# Crystals of four elements: band gaps

The table below covers 8 crystals of four elements. The band gaps in it were calculated with optB88-vdW, using Quantum ESPRESSO. Just so it's clear, the relaxation of the structures was done earlier, with rev-vdW-DF2. You get the mean atomic mass straight from the formula, so it isn't a calculated result.

\begin{tabular}{lrrr}
\hline
crystal & structure & band gap (eV) & mean atomic mass (u) \\
\hline
AlBPN & P3m1 & 0.000 & 20.7 \\
GaAsP2S6 & P2\_1 & 0.906 & 39.9 \\
AlBSbN & P3m1 & 0.000 & 43.4 \\
GeSb2Te2S2 & R3m & 0.000 & 90.8 \\
GaAsP2Te6 & P2\_1 & 0.234 & 97.2 \\
GeBiSbSe4 & R3m & 0.363 & 102.8 \\
ScGe2SbTe5 & P3m1 & 0.377 & 105.6 \\
Ta2W2Te3Se5 & P3m1 & 0.000 & 125.6 \\
\hline
\end{tabular}

If you try to match mean atomic mass against band gap, nothing systematic comes out here.